# Calculated minimum direct gaps of crystals that contain lithium

Below are 12 crystals that contain lithium. Their minimum direct gaps were computed at the PBE0@PBE level with GPAW. All crystal structures had been optimized with PBE before the calculations. The mean atomic mass is not a calculated result. It follows directly from the chemical formula.

| crystal | minimum direct gap (eV) | mean atomic mass (u) |
|---|---|---|
| CsLiWO4 (F-43m) | 6.703 | 55 |
| Li2TaNbO6 (P4mm) | 5.279 | 38 |
| NaLiO (half-Heusler) | 5.132 | 15 |
| LiIO4 (I4_1/a) | 5.059 | 33 |
| NaLiSe (half-Heusler) | 4.042 | 36 |
| KNaLi2Se2 (P4mm) | 3.725 | 39 |
| LiBiO2 (R-3m) | 3.129 | 62 |
| LiInSe2 (Pna2_1) | 3.118 | 70 |
| Li7Ag2N3 (R-3m) | 2.894 | 26 |
| NaLiNbPS6 (R3) | 2.616 | 35 |
| NaLiTaNbS6 (R3) | 2.559 | 50 |
| Li2TaNbS6 (R3) | 2.412 | 48 |

The largest minimum direct gap in the table belongs to CsLiWO4, at 6.703 eV. The smallest belongs to Li2TaNbS6, at 2.412 eV. Plotting the mean atomic mass against the minimum direct gap would give a scattered picture. In this table the two show no clear connection. Consider only the 5 crystals that contain oxygen. Their mean minimum direct gap comes to 5.060 eV. The remaining crystals give a mean of 3.052 eV.